### Computed ionisation energy, electron affinity and minimum direct gap for a set of films that contain lithium

For 9 films that contain lithium, the ionisation energy, electron affinity and minimum direct gap given below were obtained from LDA calculations performed with SIESTA. These calculations were performed on structures relaxed earlier with PBEsol.

```
crystal            crystal structure    film  ionisation energy (eV)  electron affinity (eV)  minimum direct gap (eV)
Li2ZrF6(10-10)                 P-31m   4.3 Å                    8.77                     2.1                    6.737
Na3LiS4(11-20)                 P-6m2   8.6 Å                    4.18                     3.0                    1.202
LiGaS2(100)                   Pmn2_1  13.3 Å                    6.10                     3.9                    2.331
NaLi5P2(11-20)                  P3m1   8.6 Å                    3.42                     2.4                    1.002
LiGaGe(11-20)                 P6_3mc   4.2 Å                    3.67                     3.5                    0.221
NaLi2H3(10-10)                 P-3m1   5.3 Å                    4.59                     2.1                    3.077
CaLiP(10-10)                   P-62m   6.0 Å                    2.78                     1.9                    0.876
LiNbS3(11-20)                    R-3   6.1 Å                    6.52                     5.7                    0.926
Li4CuAuSb2(11-20)                R3m   9.0 Å                    3.43                     3.3                    0.190
```

The largest minimum direct gap in the table is that of Li2ZrF6(10-10), at 6.737 eV, whereas Li4CuAuSb2(11-20), at 0.190 eV, has the smallest. There is a tendency for the minimum direct gap to increase along with the ionisation energy: crystals with a higher ionisation energy mostly have a larger minimum direct gap. One departure from the trend involves LiGaGe(11-20) and NaLi5P2(11-20): LiGaGe(11-20) has the higher ionisation energy of the two (3.67 eV versus 3.42 eV) but the smaller minimum direct gap (0.221 eV versus 1.002 eV). The trend is also broken by LiNbS3(11-20) relative to Na3LiS4(11-20): despite a higher ionisation energy (6.52 eV versus 4.18 eV), LiNbS3(11-20) shows a minimum direct gap of 0.926 eV, which is smaller than the 1.202 eV of Na3LiS4(11-20).